**Table of volume per atom, density of states near the Fermi level and Fermi velocity for crystals that contain silver**

Below are calculated values of the volume per atom, density of states near the Fermi level and Fermi velocity for 9 crystals that contain silver. The method is r2SCAN, and the program is the unnamed code. The mean atomic mass depends only on the formula, not on the calculations.

| crystal | structure | volume per atom (Å³) | DOS within 0.2 eV of the Fermi level (states/eV per atom) | mean Fermi velocity (×10⁵ m/s) | mean atomic mass (u) |
|---|---|---|---|---|---|
| TiZnAg2 | Heusler | 16.1 | 0.466 | 4.41 | 82.25 |
| AgPt3 | I4/mmm | 15.6 | 1.241 | 2.88 | 173.28 |
| AgPt | R-3m | 16.0 | 0.374 | 9.02 | 151.48 |
| Zr3Ag | I4/mmm | 21.3 | 1.148 | 2.90 | 95.39 |
| Nb3Ag | Cu3Au type | 17.8 | 1.277 | 3.81 | 96.65 |
| TiAg3 | P4/mmm | 17.1 | 0.755 | 4.07 | 92.87 |
| Al3Ag | Cmmm | 16.3 | 0.336 | 10.96 | 47.20 |
| InCuAg2 | P-6m2 | 17.5 | 0.257 | 11.07 | 98.53 |
| AgW | CsCl type | 16.3 | 1.177 | 3.90 | 145.86 |

Most crystals with a higher Fermi velocity have a lower density of states near the Fermi level. The rule is not strict. Nb3Ag does not fit the pattern when set beside AgPt3. Its Fermi velocity is higher (3.81 ×10⁵ m/s against 2.88 ×10⁵ m/s). Its density of states near the Fermi level is higher (1.277 states/eV per atom against 1.241 states/eV per atom). At the top of the range in density of states near the Fermi level stands Nb3Ag, with 1.277 states/eV per atom. At the bottom stands InCuAg2, with 0.257 states/eV per atom.